This table gives the outward shift of the neighbours, defect formation energy and maximum shift of a host atom of 8 point defects in crystals that contain antimony. The values come from SevenNet-0+D3(BJ) calculations run in SevenNet.

| crystal | crystal structure | defect | mean outward shift of neighbours (Å) | defect formation energy (eV) | max. shift of a host atom (Å) |
|---|---|---|---|---|---|
| BiSb3Te6 | R3m | Bi-on-Sb antisite (site 1 of 3), cell of 30 atoms | 0.05 | −0.2 | 0.1 |
| Al2GaSb3 | P3m1 | Sb vacancy (next to 1 Al and 3 Ga), cell of 23 atoms | −0.48 | 2.1 | 1.1 |
| Bi4Sb2Te5Se | P3m1 | Sb-on-Bi antisite (site 3 of 4), cell of 36 atoms | −0.03 | 0.3 | 0.1 |
| Sb2Te3 | – | Te-on-Sb antisite, sheet, cell of 35 atoms | 0.02 | 0.3 | 0.1 |
| Sb2SeSI2 | Pmn2_1 | Sb-on-I antisite (site 2 of 2), cell of 24 atoms | 0.02 | 1.9 | 0.7 |
| Al5SbAs3P | Cm | Al vacancy (next to 2 As and 2 Sb), cell of 29 atoms | −0.32 | 1.5 | 0.4 |
| Bi3SbTe6 | R3m | Sb-on-Bi antisite (site 3 of 3), cell of 30 atoms | −0.05 | 0.3 | 0.1 |
| Bi2Sb2Te3Se3 | Pm | Te-on-Se antisite (next to 1 Bi and 2 Sb), cell of 30 atoms | 0.07 | 0.2 | 0.1 |

Among these crystals, the outward shift of the neighbours is largest for the Te-on-Se antisite in Bi2Sb2Te3Se3 (0.07 Å). It is smallest for the Sb vacancy in Al2GaSb3 (−0.48 Å). Crystals with a higher defect formation energy mostly have a smaller outward shift of the neighbours. This is a tendency, and exceptions occur. The Sb-on-I antisite in Sb2SeSI2 and the Sb-on-Bi antisite in Bi3SbTe6 form an exception. The defect formation energy of the Sb-on-I antisite in Sb2SeSI2 is 1.9 eV, against 0.3 eV for the Sb-on-Bi antisite in Bi3SbTe6. The outward shift of the neighbours of the Sb-on-I antisite in Sb2SeSI2 is 0.02 Å, which is larger than the −0.05 Å of the Sb-on-Bi antisite in Bi3SbTe6. The mean outward shift of the neighbours is 0.01 Å for the 5 crystals that contain tellurium. It is −0.26 Å for the remaining crystals.

Defect energies are given for neutral defects. The reference for exchanged atoms is the pure elements.